### Crystals of three elements: computed band gap, volume per atom and maximum zone-centre phonon frequency without LO shift

The calculations covered 10 crystals of three elements. They were done in VASP with LAK. The table records the band gap, volume per atom and maximum zone-centre phonon frequency without LO shift for each.

\begin{tabular}{lrrr}
\hline
crystal & band gap (eV) & volume per atom (Å³) & max. phonon at Γ, no LO shift (cm⁻¹) \\
\hline
Cd2TeSe (P3m1) & 0.739 & 33.888 & 176 \\
SrHfSe3 (cubic perovskite) & 0.789 & 28.676 & 212 \\
Mg3Ag2Se4 (P-43m) & 1.621 & 26.295 & 274 \\
SrHfS3 (cubic perovskite) & 1.278 & 24.764 & 342 \\
HfPbO3 (cubic perovskite) & 3.021 & 14.258 & 552 \\
LuScO3 (P3m1) & 4.165 & 12.281 & 561 \\
AlIn2N3 (P-3m1) & 1.788 & 11.390 & 632 \\
ScAlN2 (P4/mmm) & 1.438 & 10.220 & 666 \\
B2SbAs (P-4m2) & 1.286 & 16.398 & 677 \\
HfSiO4 (F-43m) & 4.865 & 22.905 & 1099 \\
\hline
\end{tabular}

A larger volume per atom generally went with a lower maximum zone-centre phonon frequency without LO shift. This was a tendency, not a strict rule. The tendency failed for HfSiO4 and LuScO3. HfSiO4 had a larger volume per atom (22.905 Å³ against 12.281 Å³). But its maximum zone-centre phonon frequency without LO shift of 1099 cm⁻¹ was higher than the 561 cm⁻¹ of LuScO3.

B2SbAs and AlIn2N3 also broke the trend. The volume per atom of B2SbAs was 16.398 Å³, and that of AlIn2N3 was 11.390 Å³. So B2SbAs had the larger volume per atom. Even so, its maximum zone-centre phonon frequency without LO shift of 677 cm⁻¹ was higher than the 632 cm⁻¹ of AlIn2N3. HfSiO4 had the highest maximum zone-centre phonon frequency without LO shift in the table, 1099 cm⁻¹. Cd2TeSe had the lowest, 176 cm⁻¹.